## Computed Young's modulus, elastic constant C44 and volume per atom for a set of crystals that contain cerium

This table contains calculated Young's modulus, elastic constant C44 and volume per atom for 6 crystals that contain cerium. Method: PBE. Code: GPAW 26.7.0. Mean atomic masses are derived from the formulas, not from the calculations.

```
crystal	structure	Young's modulus (GPa)	C44 (GPa)	volume per atom (Å³)	mean atomic mass (u)
CeB6	Pm-3m	290	73.11	9.973	29
CeMg	CsCl type	53	45.01	28.390	82
CeCuAgGe2	I-4m2	118	54.67	19.281	91
CeO2	fluorite	186	49.13	13.640	57
BaCeO2F2	R3m	83	47.13	16.805	58
CeS	rock salt	125	27.72	23.053	86
```

Of the crystals listed, CeB6 has the highest elastic constant C44 (73.11 GPa) and CeS the lowest (27.72 GPa). A larger volume per atom mostly goes with a lower elastic constant C44 in these crystals. Counter to this, CeMg combines a larger volume per atom than CeS (28.390 Å³ against 23.053 Å³) with a higher elastic constant C44 (45.01 GPa against 27.72 GPa).